Calculated maximum atomic spin moment and maximum gap near the Fermi level of nickel-doped crystals

This page collects maximum atomic spin moment and maximum gap near the Fermi level for 11 nickel-doped crystals. All values come from PBEsol calculations in the unnamed plane-wave code.

| crystal | crystal structure | defect | max. spin moment of an atom (μB) | max. gap near the Fermi level (eV) |
|---|---|---|---|---|
| LiTaO3 | R3c | Ni-doped, cell of 40 atoms | 0.27 | 1.89 |
| GaInO3 | P6_3/mmc | Ni-doped, cell of 40 atoms | 0.72 | 0.27 |
| MgSe | zinc blende | Ni-doped, cell of 54 atoms | 1.24 | 1.30 |
| Ga4CdO7 | C2/c | Ni-doped, cell of 24 atoms | 1.80 | 0.66 |
| ZnS | zinc blende | Ni-doped, cell of 32 atoms | 1.17 | 1.32 |
| LiAuF6 | R-3 | Ni-doped, cell of 32 atoms | 0.38 | 1.47 |
| K2Ag2SiGeO6 | C2 | Ni-doped, cell of 36 atoms | 0.82 | 0.38 |
| Al2O3 | R-3c | Ni-doped, cell of 70 atoms | 0.75 | 3.42 |
| AlN | zinc blende | Ni-doped, cell of 54 atoms | 1.57 | 1.44 |
| BN | wurtzite | Ni-doped, cell of 72 atoms | 1.44 | 3.21 |
| Ga2O3 | C2/m | Ni-doped, cell of 30 atoms | 1.78 | 0.67 |

We find no clear link between maximum atomic spin moment and maximum gap near the Fermi level in these data. At the top of the range for maximum gap near the Fermi level stands Ni-doped Al2O3 with 3.42 eV. At the bottom stands Ni-doped GaInO3 with 0.27 eV.